Net spin moment per atom and degree of spin polarisation near the Fermi level calculated for crystals that contain copper

For 10 crystals that contain copper we calculated the net spin moment per atom and degree of spin polarisation near the Fermi level with PBE, using FLEUR. The results are collected in the table below. The geometries were taken from earlier relaxations performed with PBEsol.

```
crystal            net moment per atom (μB)  degree of spin polarisation (%)
CoNi6Cu (P4/mmm)                      0.648                               71
CoNi2Cu2 (I4/mmm)                     0.502                               68
CoCuPt2 (P2/m)                        0.559                               66
Co3Cu3Pt2 (P-4m2)                     0.759                               66
CoNi2Cu2Rh (Pmm2)                     0.591                               58
CoCu3 (C2/m)                          0.353                               55
CoNiCu2 (P4mm)                        0.522                               54
CoCu2Ag3Sn2 (R3m)                     0.171                               47
NiCu (Pmmn)                           0.143                               47
Al2CoCu (P4/mmm)                      0.091                                3
```

CoNi6Cu shows the highest degree of spin polarisation near the Fermi level (71 %) and Al2CoCu the lowest (3 %). In general, the degree of spin polarisation near the Fermi level tends to be higher where the net spin moment per atom is larger. This tendency is not without exceptions. CoNi2Cu2Rh has a larger net spin moment per atom than CoNi2Cu2 (0.591 μB against 0.502 μB), yet its degree of spin polarisation near the Fermi level is lower (58 % against 68 %).